Crystals that contain fluorine, with band gap and net spin moment per atom

We calculated the band gap and net spin moment per atom of 7 crystals that contain fluorine with revPBE, using GPAW 26.7.0. The table collects the results. Before these calculations, the structures had been relaxed with PBEsol. Mean atomic mass comes straight from the formula, not from the calculations.

| crystal | structure | mean atomic mass (u) | band gap (eV) | net moment per atom (μB) |
|---|---|---|---|---|
| Cs2MnHF5 | I4mm | 46 | 2.8 | 0.33 |
| Cs2MnH3F3 | Fmm2 | 42 | 1.8 | 0.33 |
| NiF2 | rutile | 32 | 1.4 | 0.00 |
| MnNiF4 | Cmmm | 32 | 0.7 | 0.50 |
| LiCu2F5 | Cmcm | 29 | 0.0 | 0.25 |
| TiF2 | fluorite | 29 | 0.6 | 0.67 |
| LiVF4 | I4_1md | 22 | 0.0 | 0.33 |

Split the table: 3 crystals contain manganese. Their mean band gap is 1.8 eV, against 0.5 eV for the rest. Crystals with a larger band gap mostly have a higher mean atomic mass too. With revPBE, calculated band gaps usually come out smaller than measured.